Films that contain hafnium: work function, density of states near the Fermi level and mean nearest-neighbour distance

Below are work function, density of states near the Fermi level and mean nearest-neighbour distance of 10 films that contain hafnium. All values were calculated with PBEsol in the unnamed code.

```
crystal           crystal structure                     film  work function (eV)  DOS within 0.2 eV of the Fermi level (states/eV per atom)  mean nearest-neighbour distance (Å)
Hf2NbVN4(010)                    Cm                    6.2 Å                3.57                                                      0.487                                2.027
HfTiNbN3(11-20)                P3m1                    6.2 Å                3.27                                                      0.535                                2.048
Hf2Ti2C3N(11-20)               R-3m                    4.7 Å                3.78                                                      0.428                                2.137
HfN(10-10)                NiAs type                   13.5 Å                3.80                                                      0.339                                2.220
HfCu2P2(10-11)                P-3m1                    8.6 Å                5.26                                                      0.423                                2.317
Hf4Ti2Ta9(001)                    –   9 Å, Ti at the surface                3.64                                                      1.328                                2.701
Sc2Hf4Ta9(001)                    –   9 Å, Sc at the surface                3.25                                                      1.152                                2.740
Zr2Hf4Ta9(001)                    –   9 Å, Zr at the surface                3.35                                                      1.195                                2.742
Hf2Ta3(001)                    C2/m                   14.5 Å                3.45                                                      1.226                                2.777
HfTa5Nb(100)                      –  10 Å, Hf at the surface                3.75                                                      1.409                                2.783
```

Density of states near the Fermi level is highest for HfTa5Nb(100) (1.409 states/eV per atom) and lowest for HfN(10-10) (0.339 states/eV per atom). Crystals with a higher density of states near the Fermi level mostly have a larger mean nearest-neighbour distance, with some exceptions. One exception: the density of states near the Fermi level of Hf2NbVN4(010) is higher than that of HfN(10-10), 0.487 states/eV per atom against 0.339 states/eV per atom, yet its mean nearest-neighbour distance, 2.027 Å, is smaller than 2.220 Å. Mean density of states near the Fermi level: 1.262 states/eV per atom for the 5 crystals that contain tantalum, 0.442 states/eV per atom for the others.